**Calculated band gaps of crystals of space group Pnma**

Using VASP 6.6.1 with RPBE, we computed band gaps for 10 crystals of space group Pnma. The values follow. These calculations use structures relaxed with PBEsol. The column of mean atomic mass needs no calculation, since the formula fixes it.

| crystal | band gap (eV) | mean atomic mass (u) |
|---|---|---|
| CaH2 | 3.11 | 14.03 |
| NaMnPO4 | 2.24 | 24.70 |
| MnP | 0.00 | 42.96 |
| NbMnP | 0.00 | 59.61 |
| Nb2C | 0.00 | 65.94 |
| Rb2S | 2.43 | 67.67 |
| PbF2 | 4.45 | 81.73 |
| RbCaI3 | 3.59 | 101.25 |
| RbSrI3 | 3.80 | 110.76 |
| RbBaI3 | 3.80 | 120.70 |

Averaged over the 3 crystals that contain phosphorus, the band gap is 0.75 eV. For the rest it is 3.03 eV. Crystals whose mean atomic mass is higher tend to have a larger band gap as well. One case against the tendency is Nb2C versus CaH2: mean atomic mass 65.94 u against 14.03 u, but band gap 0.00 eV against 3.11 eV, so the band gap of Nb2C is smaller.